Below are 12 crystals that contain tellurium with their shear modulus, elastic constant C13 and transverse speed of sound. All values were calculated with r2SCAN using VASP.

```
crystal      structure  shear modulus (GPa)  C13 (GPa)  transverse speed of sound (km/s)
In4GeP2Te        I-42m                 26.6      41.71                               2.3
NbCu3Te4         I-42m                 12.9      50.08                               1.5
In3AuSb2Te2      P-4m2                 18.5      37.57                               1.7
InCdAsTe           R3m                 20.2      29.43                               1.9
Cd2TeS             R3m                 15.3      29.61                               1.7
Ge3TeSeS          P3m1                 22.5      22.33                               2.1
AlAgHg2Te4       I-42m                 15.6      37.31                               1.5
TeO3              R-3c                117.3      93.56                               4.3
Sn2Te3Se          R-3m                 11.7      14.04                               1.4
Cd4Te3Se         P-4m2                 14.4      36.94                               1.6
SrCaTe2         P4/mmm                 24.0      12.68                               2.3
MgHg2Te2Se        P3m1                 13.2      28.39                               1.4
```

Values of shear modulus range from 11.7 GPa for Sn2Te3Se to 117.3 GPa for TeO3. Where the transverse speed of sound is higher, the shear modulus is mostly higher too. Cd4Te3Se and AlAgHg2Te4 run against this: Cd4Te3Se has the higher transverse speed of sound (1.6 km/s against 1.5 km/s), yet its shear modulus is lower, 14.4 GPa against 15.6 GPa.